Values of formation energy and Poisson's ratio obtained for crystals that contain vanadium

This section records the formation energy and Poisson's ratio calculated for 10 crystals that contain vanadium. All values came from r2SCAN calculations carried out in the unnamed plane-wave code.

| crystal | structure | formation energy (eV/atom) | Poisson's ratio |
|---|---|---|---|
| V6SnSb | Pm-3 | −0.20 | 0.345 |
| ZrVMo2 | P2/m | 0.09 | 0.380 |
| TiVO4 | Pmn2_1 | −2.91 | 0.250 |
| V4N3O | Pm-3m | −1.29 | 0.328 |
| V2ZnAl5 | Cmmm | −0.27 | 0.189 |
| NbVC | P3m1 | −0.55 | 0.314 |
| TaVC2 | P4/mmm | −0.62 | 0.212 |
| Ta3VC4 | Cmmm | −0.68 | 0.214 |
| VMoGe4 | Cmme | −0.09 | 0.181 |
| VMoSiGe3 | Cm | −0.15 | 0.177 |

Across these crystals, the formation energy varied without any evident pattern with respect to the Poisson's ratio. Of the crystals in the table, ZrVMo2 had the highest Poisson's ratio, at 0.380, and VMoSiGe3 the lowest, at 0.177.